The numbers below are calculated, not measured: surface energy and work function for 14 films with (110) faces that contain nitrogen, obtained with PBE in GPAW.

| crystal | crystal structure | film | surface energy (J/m²) | work function (eV) |
|---|---|---|---|---|
| YInN2(110) | P4/mmm | 4.8 Å | 0.771 | 3.61 |
| ScInN2(110) | P4/mmm | 6.9 Å | 0.897 | 3.87 |
| CoN(110) | zinc blende | 6.0 Å | 1.249 | 5.05 |
| TiNb2CN2(110) | I4mm | 6.6 Å | 1.294 | 3.12 |
| HfTiCN(110) | P4/mmm | 6.8 Å | 1.337 | 3.08 |
| Ti2CN(110) | P4/mmm | 6.4 Å | 1.385 | 3.50 |
| ZrHfN2(110) | P4/mmm | 9.1 Å | 1.479 | 2.17 |
| WMoN2(110) | I4mm | 4.0 Å | 1.483 | 3.62 |
| Zr2CN(110) | P4/mmm | 4.7 Å | 1.581 | 2.65 |
| Hf2CN(110) | P4/mmm | 4.6 Å | 1.715 | 2.64 |
| TiN(110) | rock salt | 10.5 Å | 2.654 | 3.14 |
| ZrN(110) | rock salt | 4.9 Å | 2.690 | 3.16 |
| Ti2N(110) | I4_1/amd | 7.3 Å | 2.699 | 3.32 |
| AlN(110) | rock salt | 4.3 Å | 3.404 | 4.39 |

The highest surface energy in the table belongs to AlN(110) (3.404 J/m²). The lowest belongs to YInN2(110) (0.771 J/m²). For these crystals, knowing the surface energy doesn't tell you much about the work function. Compare ZrHfN2(110) and WMoN2(110). Their surface energy is almost equal, 1.479 J/m² and 1.483 J/m², while the work function is 2.17 eV for ZrHfN2(110) and 3.62 eV for WMoN2(110).